### Crystals with the rutile structure: minimum optical phonon frequency and lattice parameter c

Using UPET and PET-OMat-S+D3(BJ), the minimum optical phonon frequency and lattice parameter c were calculated for 7 crystals with the rutile structure, as listed in the table below.

| crystal | min. optical phonon at Γ (cm⁻¹) | c (Å) |
|---|---|---|
| HfSe2 | -28.79 | 3.791 |
| MgF2 | -39.46 | 3.079 |
| HgF2 | 31.82 | 4.068 |
| ZnF2 | -34.52 | 3.177 |
| SiS2 | -60.57 | 3.342 |
| SiSe2 | -112.12 | 3.589 |
| SnSe2 | -64.83 | 4.037 |

- Of all the crystals listed, HgF2 comes out with the highest minimum optical phonon frequency (31.82 cm⁻¹), while SiSe2 has the lowest (-112.12 cm⁻¹).
- No clear link between the minimum optical phonon frequency and the lattice parameter c shows up in these results.
- Splitting the table helps here: 3 crystals contain fluorine, with a mean minimum optical phonon frequency of -14.05 cm⁻¹, against -66.58 cm⁻¹ for the others.

In this table, a negative frequency stands for an imaginary one. An imaginary frequency means the structure is not stable in this form.